This table holds calculated maximum atomic spin moment and degree of spin polarisation near the Fermi level for 15 crystals that contain vanadium. The method was PBE, and the program FLEUR MaX-R8.1. Mean atomic masses follow from the formulas alone and are not part of the computed results.

```
crystal     structure  mean atomic mass (u)  max. spin moment of an atom (μB)  degree of spin polarisation (%)
Ba2HfVO6       P4/mmm                  60.0                             0.877                              100
NbVO4            Cmmm                  34.6                             1.448                               84
VFeCoGe         F-43m                  59.6                             1.089                               83
VFe2Si        Heusler                  47.7                             0.481                               83
RbVCuN2         P-4m2                  45.6                             0.869                               73
VNi2Pb        Heusler                  93.9                             1.294                               45
Hf3V2N5          Immm                  70.7                             1.427                               32
VMnP           P4/nmm                  45.6                             1.507                               28
Zr2HfVN4         Pmm2                  58.5                             1.381                               19
V3C2F           P-4m2                  32.6                             0.575                               18
Zr2VPd3Si3       Amm2                  70.8                             0.985                               17
Zr3VN4           Cmmm                  47.6                             1.469                               11
VPtSi           P-62m                  91.4                             1.046                                9
V2NiPt3Si2         Pm                 100.2                             0.876                                6
HfTi2VN4         P2/m                  47.6                             1.104                                5
```

A plot of the mean atomic mass against the maximum atomic spin moment for these crystals would show no clear trend. The maximum atomic spin moment ranges from 0.481 μB for VFe2Si to 1.507 μB for VMnP. The mean maximum atomic spin moment is 0.847 μB among the 4 crystals that contain silicon and 1.185 μB among the remainder.